Calculated minimum direct gap and effective hole mass of crystals of space group I-4m2 that contain selenium

For 8 crystals of space group I-4m2 that contain selenium, the minimum direct gap and effective hole mass were calculated with r2SCAN in VASP and are given below.

```
crystal     minimum direct gap (eV)  hole mass (mₑ)
Cd2HgTe2Se                    0.353            0.10
ZnCd2Te2Se                    1.073            0.22
Cd5TeSe4                      0.882            0.24
Zn5Te4Se                      1.648            0.25
BeCd2Te2Se                    1.415            0.27
Cd5Se2S3                      1.245            0.32
MgCd2Se3                      1.659            0.35
Al2CuPSe2                     1.349            0.55
```

The effective hole mass follows the minimum direct gap in most cases: a larger minimum direct gap, a larger effective hole mass. The trend does not hold for Zn5Te4Se compared with Cd5Se2S3. With a minimum direct gap of 1.648 eV against 1.245 eV, Zn5Te4Se still has the smaller effective hole mass, 0.25 mₑ against 0.32 mₑ. Averaged over the 5 crystals that contain tellurium, the effective hole mass is 0.22 mₑ, against 0.41 mₑ for the rest.